### Results for crystals of space group P4/mmm: volume per atom and density of states near the Fermi level

The 10 crystals of space group P4/mmm in the table below were calculated with r2SCAN in GPAW, and for each we give the volume per atom and density of states near the Fermi level.

| crystal | volume per atom (Å³) | DOS within 0.2 eV of the Fermi level (states/eV per atom) |
|---|---|---|
| Cd7Sn | 22.293 | 0.352 |
| AgAu | 17.545 | 0.278 |
| NaInO | 16.538 | 0.197 |
| LuGa5Co | 16.348 | 0.258 |
| HfTiRu4Si4 | 15.227 | 0.411 |
| Mn2Pd5Pt | 15.008 | 0.818 |
| Ba2TaPO6 | 13.739 | 0.045 |
| ZrHfC2 | 12.793 | 0.118 |
| La2TiRuO6 | 12.326 | 0.260 |
| CoRuSi2 | 11.515 | 0.428 |

The density of states near the Fermi level and the volume per atom do not appear to be related in any systematic way here.